## Data set of lattice parameter c and minimum optical phonon frequency for crystals with the wurtzite structure

Here you will find calculated values of the lattice parameter c and minimum optical phonon frequency for 6 crystals with the wurtzite structure. The calculations were done with PET-MAD-S 1.6 in UPET 0.3.1.

```
crystal  c (Å)  min. optical phonon at Γ (cm⁻¹)
ZnS       6.24                               69
MgSe      6.82                               60
LiCl      6.28                               68
LiF       4.75                              152
InSb      7.61                               34
ZnTe      7.09                               46
```

Ranking the crystals by lattice parameter c gives exactly the ranking by minimum optical phonon frequency read backwards, with no exceptions.